We calculate the defect formation energy, maximum shift of a host atom and outward shift of the neighbours of 17 boron vacancies with r2SCAN, using VASP, and collect the values in the table below.

```json
[
  {"crystal": "B6PN5", "crystal structure": "R3", "defect": "B vacancy (site 4 of 4), cell of 47 atoms", "defect formation energy (eV)": 5.03, "max. shift of a host atom (Å)": 0.3, "mean outward shift of neighbours (Å)": 0.3},
  {"crystal": "BaTiB2O6", "crystal structure": "R-3", "defect": "B vacancy, cell of 29 atoms", "defect formation energy (eV)": 10.51, "max. shift of a host atom (Å)": 0.3, "mean outward shift of neighbours (Å)": 0.2},
  {"crystal": "B3PN2", "crystal structure": "P3m1", "defect": "B vacancy (next to 4 N), cell of 23 atoms", "defect formation energy (eV)": 3.11, "max. shift of a host atom (Å)": 0.2, "mean outward shift of neighbours (Å)": 0.2},
  {"crystal": "BPO4", "crystal structure": "I-4", "defect": "B vacancy, cell of 29 atoms", "defect formation energy (eV)": 11.93, "max. shift of a host atom (Å)": 0.2, "mean outward shift of neighbours (Å)": 0.1},
  {"crystal": "MoB2", "crystal structure": "R-3m", "defect": "B vacancy (site 1 of 2), cell of 23 atoms", "defect formation energy (eV)": 2.11, "max. shift of a host atom (Å)": 0.1, "mean outward shift of neighbours (Å)": 0.1},
  {"crystal": "LaAl2Ru2B", "crystal structure": "P4/mmm", "defect": "B vacancy, cell of 23 atoms", "defect formation energy (eV)": 1.93, "max. shift of a host atom (Å)": 0.1, "mean outward shift of neighbours (Å)": 0.1},
  {"crystal": "BN", "crystal structure": "–", "defect": "B vacancy, sheet, cell of 31 atoms", "defect formation energy (eV)": 7.66, "max. shift of a host atom (Å)": 0.1, "mean outward shift of neighbours (Å)": 0.1},
  {"crystal": "B3AsP2", "crystal structure": "Pmm2", "defect": "B vacancy (site 3 of 4), cell of 23 atoms", "defect formation energy (eV)": 3.21, "max. shift of a host atom (Å)": 0.1, "mean outward shift of neighbours (Å)": 0.0},
  {"crystal": "YB4", "crystal structure": "P4/mbm", "defect": "B vacancy (site 1 of 3), cell of 39 atoms", "defect formation energy (eV)": 2.07, "max. shift of a host atom (Å)": 0.3, "mean outward shift of neighbours (Å)": 0.0},
  {"crystal": "B2AsP", "crystal structure": "P-4m2", "defect": "B vacancy, cell of 31 atoms", "defect formation energy (eV)": 3.40, "max. shift of a host atom (Å)": 0.1, "mean outward shift of neighbours (Å)": 0.0},
  {"crystal": "B", "crystal structure": "R-3m", "defect": "B vacancy (6-fold site), cell of 47 atoms", "defect formation energy (eV)": 4.58, "max. shift of a host atom (Å)": 0.2, "mean outward shift of neighbours (Å)": 0.0},
  {"crystal": "NaPt3B", "crystal structure": "P6/mmm", "defect": "B vacancy, cell of 29 atoms", "defect formation energy (eV)": 1.85, "max. shift of a host atom (Å)": 0.1, "mean outward shift of neighbours (Å)": 0.0},
  {"crystal": "VB2", "crystal structure": "P6/mmm", "defect": "B vacancy, cell of 23 atoms", "defect formation energy (eV)": 0.88, "max. shift of a host atom (Å)": 0.0, "mean outward shift of neighbours (Å)": 0.0},
  {"crystal": "B2SbAs", "crystal structure": "R3m", "defect": "B vacancy (next to 1 As and 3 Sb), cell of 31 atoms", "defect formation energy (eV)": 0.83, "max. shift of a host atom (Å)": 0.1, "mean outward shift of neighbours (Å)": -0.1},
  {"crystal": "YB6", "crystal structure": "Pm-3m", "defect": "B vacancy, cell of 27 atoms", "defect formation energy (eV)": 2.39, "max. shift of a host atom (Å)": 0.1, "mean outward shift of neighbours (Å)": -0.1},
  {"crystal": "AlBSb2", "crystal structure": "R3m", "defect": "B vacancy, cell of 27 atoms", "defect formation energy (eV)": -0.59, "max. shift of a host atom (Å)": 1.6, "mean outward shift of neighbours (Å)": -0.2},
  {"crystal": "InBP2", "crystal structure": "R3m", "defect": "B vacancy, cell of 27 atoms", "defect formation energy (eV)": -0.79, "max. shift of a host atom (Å)": 1.9, "mean outward shift of neighbours (Å)": -0.3}
]
```

The B vacancy in BPO4 has the highest defect formation energy in the table, 11.93 eV, and the B vacancy in InBP2 has the lowest, -0.79 eV. The outward shift of the neighbours and the defect formation energy largely go together: a larger outward shift of the neighbours usually comes with a higher defect formation energy. Compared with the B vacancy in B, the B vacancy in MoB2 has a larger outward shift of the neighbours, 0.1 Å against 0.0 Å, but a defect formation energy that is lower, 2.11 eV against 4.58 eV.

Each defect is neutral, and its energy counts the atoms it adds or removes against the pure elements.